For 7 crystals that contain fluorine, the minimum direct gaps were calculated with LDA, using GPAW 26.7.0, and are collected in the following table. Structural relaxation had been carried out beforehand with PBE. The mean atomic mass in the table was not calculated but follows from the formula of each crystal.

```
crystal	structure	minimum direct gap (eV)	mean atomic mass (u)
LiInTl2F6	Fm-3m	3.9	64.45
AlF3	ReO3 type	7.9	20.99
Cs2InTlF6	Fm-3m	4.3	69.90
LiInF4	R-3m	3.9	32.96
LiAlF4	R-3m	6.6	18.32
BaClF	P4/nmm	5.2	63.93
LiGaF4	R-3m	4.4	25.44
```

A tendency can be seen for the mean atomic mass to be lower where the minimum direct gap is larger. This does not hold for Cs2InTlF6 and LiInF4. The minimum direct gap of Cs2InTlF6 is larger (4.3 eV against 3.9 eV), but its mean atomic mass is higher, at 69.90 u against 32.96 u.